Consider the following 6 crystals of space group P1 that contain phosphorus. Their mean nearest-neighbour distance and formation energy were calculated using the unnamed code at the PBEsol level, and the results are given in the table. We should add that the mean atomic mass comes from the formula of each crystal rather than from the calculations.

```
crystal	mean nearest-neighbour distance (Å)	formation energy (eV/atom)	mean atomic mass (u)
Ga6In6Sb9AsP2	2.5645	-0.1126	97
Nb4As3P	2.5627	-0.8357	78
Ni4Bi3AsP4	2.3496	-0.1759	88
In4B2As3P3	2.1958	-0.0416	67
Ga2InB3As2P4	2.1084	0.0153	47
Mg4AlIn3P4O20	1.6907	-2.3551	29
```

As a general tendency, where the mean atomic mass is higher, the mean nearest-neighbour distance is larger too. Compare Ni4Bi3AsP4 with Nb4As3P: Ni4Bi3AsP4 has the higher mean atomic mass, 88 u as against 78 u, and yet its mean nearest-neighbour distance (2.3496 Å) is smaller than that of Nb4As3P (2.5627 Å). The mean nearest-neighbour distance is largest for Ga6In6Sb9AsP2 (2.5645 Å) and smallest for Mg4AlIn3P4O20 (1.6907 Å).